# Calculated mean nearest-neighbour distance and surface energy of films with (101) faces

For each of 15 films with (101) faces, mean nearest-neighbour distance and surface energy are given. These were obtained with PET-OMat-S, run in UPET.

| crystal | crystal structure | film | mean nearest-neighbour distance (Å) | surface energy (J/m²) |
|---|---|---|---|---|
| Al4GaCo5(101) | P4/mmm | 11.1 Å | 2.431 | 2.50 |
| WSi2(101) | I4/mmm | 8.9 Å | 2.575 | 2.12 |
| Zr2Si(101) | I4/mcm | 8.2 Å | 2.723 | 1.88 |
| ZnIr2B2(101) | I4/mmm | 11.6 Å | 2.193 | 1.86 |
| Zr2Ir(101) | I4/mcm | 8.5 Å | 2.684 | 1.69 |
| Zr2Ni(101) | I4/mcm | 6.1 Å | 2.604 | 1.64 |
| Al5FeCu4(101) | P4/mmm | 5.7 Å | 2.489 | 1.57 |
| Sc3AlCu2(101) | P4/mmm | 6.1 Å | 2.704 | 1.40 |
| Sc2Sb(101) | P4/nmm | 7.3 Å | 2.908 | 1.25 |
| SrFe2As2(101) | I4/mmm | 11.3 Å | 2.501 | 0.91 |
| La2InCu2(101) | P4/mbm | 5.3 Å | 2.741 | 0.86 |
| NiS(101) | P4_2/mmc | 11.4 Å | 2.163 | 0.69 |
| VSb2(101) | I4/mcm | 8.4 Å | 2.657 | 0.67 |
| CuO(101) | P4_2/mmc | 12.8 Å | 1.904 | 0.67 |
| In(101) | I4/mmm | 11.1 Å | 3.222 | 0.25 |

In this table, the mean nearest-neighbour distance does not follow the surface energy in any clear way. The 3 crystals that contain aluminium have a mean surface energy of 1.82 J/m², the others a mean of 1.21 J/m².